## Computed effective electron mass and band gap of crystals that contain silicon

The table lists the effective electron mass and band gap of 7 crystals that contain silicon, which we calculate with PBEsol in CP2K 2026.2. We first relax all structures with r2SCAN and then run the calculations on them. We take the mean atomic mass directly from the formula, not from the calculations.

| crystal | electron mass (mₑ) | mean atomic mass (u) | band gap (eV) |
|---|---|---|---|
| Hf2SiGeO8 (Cmmm) | 0.40 | 48.81 | 1.49 |
| Cd4SiGeO8 (P2/m) | 0.16 | 48.45 | 0.71 |
| SnSiO4 (P-6m2) | 0.53 | 35.13 | 2.75 |
| SnSiO4 (Cc) | 0.52 | 35.13 | 3.12 |
| Zr3Si3N8 (P-6) | 0.46 | 33.57 | 1.96 |
| ZnSiO3 (Imm2) | 0.33 | 28.29 | 2.47 |
| SiGeO4 (P2_1) | 0.54 | 27.45 | 4.41 |

The band gap spans from 0.71 eV for Cd4SiGeO8 to 4.41 eV for SiGeO4. Sorting by effective electron mass, we find that the band gap mostly rises along with it. A case that does not fit is the comparison of Hf2SiGeO8 (effective electron mass 0.40 mₑ, band gap 1.49 eV) with ZnSiO3 (effective electron mass 0.33 mₑ, band gap 2.47 eV), where the larger effective electron mass is accompanied by a smaller band gap. Close values of the effective electron mass (0.53 mₑ for SnSiO4 (P-6m2), 0.54 mₑ for SiGeO4) do not bring close values of the band gap, which are 2.75 eV and 4.41 eV.